## Crystals of space group Pm: band gap and effective electron mass

Here are 9 crystals of space group Pm. Their band gap and effective electron mass were calculated with PBE in SIESTA 5.4.2.

```json
[
  {"crystal": "HfSn2N4", "band gap (eV)": 0.7, "electron mass (mₑ)": 0.22},
  {"crystal": "Zn3CdTe3S", "band gap (eV)": 0.9, "electron mass (mₑ)": 0.10},
  {"crystal": "K4Si9Sn3P12", "band gap (eV)": 0.9, "electron mass (mₑ)": 0.47},
  {"crystal": "MgZn2CdTe4", "band gap (eV)": 1.3, "electron mass (mₑ)": 0.10},
  {"crystal": "Mg6ZnCd3O10", "band gap (eV)": 1.8, "electron mass (mₑ)": 0.25},
  {"crystal": "Al2InBN4", "band gap (eV)": 2.1, "electron mass (mₑ)": 0.27},
  {"crystal": "La2LuYO6", "band gap (eV)": 4.0, "electron mass (mₑ)": 1.18},
  {"crystal": "Li6AsPO8", "band gap (eV)": 4.2, "electron mass (mₑ)": 0.78},
  {"crystal": "Ca4BrClF6", "band gap (eV)": 5.0, "electron mass (mₑ)": 0.56}
]
```

Mean effective electron mass: 0.74 mₑ for the 3 crystals that contain oxygen, 0.29 mₑ for the others. The band gap and the effective electron mass tend to move together: larger band gap, larger effective electron mass.

An exception: Mg6ZnCd3O10 has a larger band gap than K4Si9Sn3P12 (1.8 eV, 0.9 eV), and still its effective electron mass is smaller (0.25 mₑ, 0.47 mₑ). La2LuYO6 and Ca4BrClF6 go against the trend too. The band gap is larger for Ca4BrClF6 (5.0 eV against 4.0 eV), but the effective electron mass of Ca4BrClF6 is smaller (0.56 mₑ against 1.18 mₑ). Some of these crystals exist only on paper, and calculations of this kind can't show which of them can be made.